Below are 12 crystals of four elements with their elastic constant C11, transverse speed of sound and density. All values come from PET-OMat-S calculations run in UPET 0.3.1.

| crystal | structure | C11 (GPa) | transverse speed of sound (km/s) | density (g/cm³) |
|---|---|---|---|---|
| Mg2Cd4Se3S3 | P3m1 | 71.42 | 1.953 | 4.266 |
| AlTlAsP | P3m1 | 90.99 | 2.236 | 5.433 |
| Na2Ta3MnO8 | R3m | 174.08 | 2.171 | 7.042 |
| In2Ni3PBr | R3m | 110.84 | 2.148 | 7.131 |
| LaTiBi2O6 | R3 | 149.41 | 1.826 | 7.666 |
| YMgInAu | F-43m | 79.55 | 1.522 | 7.887 |
| InCuSnBi | P3m1 | 56.76 | 1.048 | 8.091 |
| ZrTaAlC | P6_3mc | 274.62 | 3.505 | 8.146 |
| Hf2TiVMo8 | P-4m2 | 280.78 | 2.417 | 9.762 |
| TaAlCoCu | P4mm | 233.29 | 2.688 | 10.198 |
| TiTa8AlC6 | P-6m2 | 410.61 | 3.002 | 12.658 |
| VW2CN2 | P3m1 | 623.58 | 3.974 | 12.739 |

The elastic constant C11 and the transverse speed of sound tend to rise together: where the elastic constant C11 is higher, the transverse speed of sound is usually higher. Compare LaTiBi2O6 and AlTlAsP: the elastic constant C11 of LaTiBi2O6 is higher (149.41 GPa against 90.99 GPa), while its transverse speed of sound of 1.826 km/s is lower than the 2.236 km/s of AlTlAsP. The transverse speed of sound is highest for VW2CN2 and lowest for InCuSnBi, with values of 3.974 km/s and 1.048 km/s. Among the 3 crystals that contain carbon, the transverse speed of sound averages 3.494 km/s. The other crystals average 2.001 km/s.